### Distance to the site's neighbours, maximum gap near the Fermi level and change in volume per atom for a set of point defects in crystals that contain antimony

Calculated with r2SCAN+rVV10 in the unnamed plane-wave code, the distance to the site's neighbours, maximum gap near the Fermi level and change in volume per atom of 15 point defects in crystals that contain antimony are collected in the table below.

```
crystal      crystal structure                      defect  mean distance to neighbours (Å)  max. gap near the Fermi level (eV)  change in volume (%)
NaCdSb                    Pnma  Cu-doped, cell of 24 atoms                            2.722                               0.422                -2.972
Bi4Sb2Te9                 C2/m  Ge-doped, cell of 30 atoms                            3.040                               0.523                -1.710
GeSb4Te7                 P-3m1  Cd-doped, cell of 48 atoms                            3.048                               0.451                -1.518
Sb2Te2Se                  R-3m  Ge-doped, cell of 35 atoms                            2.938                               0.246                -1.402
GaSb               zinc blende  Cu-doped, cell of 32 atoms                            2.504                               0.505                -1.284
SnSb2Te4                  R-3m  Se-doped, cell of 28 atoms                            2.820                               0.413                -1.013
Cs3K2AgSb2                R-3m  Au-doped, cell of 32 atoms                            2.669                               1.602                -0.262
Al8SbAs7                    C2  Ga-doped, cell of 32 atoms                            2.493                               1.576                -0.078
ScNiSb            half-Heusler  Co-doped, cell of 48 atoms                            2.598                               0.361                -0.009
Sb2S3                     Pnma  Au-doped, cell of 40 atoms                            2.513                               0.565                 0.150
Al2Ga3InSb6               P31m  Cd-doped, cell of 36 atoms                            2.770                               0.296                 0.760
GaCdSbS                    R3m  Ge-doped, cell of 28 atoms                            2.579                               0.468                 0.817
GeSb2Te4                   R3m   Y-doped, cell of 28 atoms                            3.061                               0.335                 0.836
NbGa2SbO8                   Cm  Sn-doped, cell of 48 atoms                            2.051                               2.593                 2.327
FeSbO4                    Cmmm  Cl-doped, cell of 24 atoms                            2.373                               1.198                 6.241
```

Maximum gap near the Fermi level ranges from 0.246 eV for Ge-doped Sb2Te2Se up to 2.593 eV for Sn-doped NbGa2SbO8. As a general tendency, a larger distance to the site's neighbours goes with a smaller maximum gap near the Fermi level in this table. Compare Ge-doped Bi4Sb2Te9 with Co-doped ScNiSb. The distance to the site's neighbours of Ge-doped Bi4Sb2Te9 is larger (3.040 Å against 2.598 Å), yet its maximum gap near the Fermi level (0.523 eV) is larger than that of Co-doped ScNiSb (0.361 eV). With a distance to the site's neighbours of 2.504 Å for Cu-doped GaSb and 2.493 Å for Ga-doped Al8SbAs7, the two are close in distance to the site's neighbours. Their maximum gaps near the Fermi level, 0.505 eV and 1.576 eV, are not.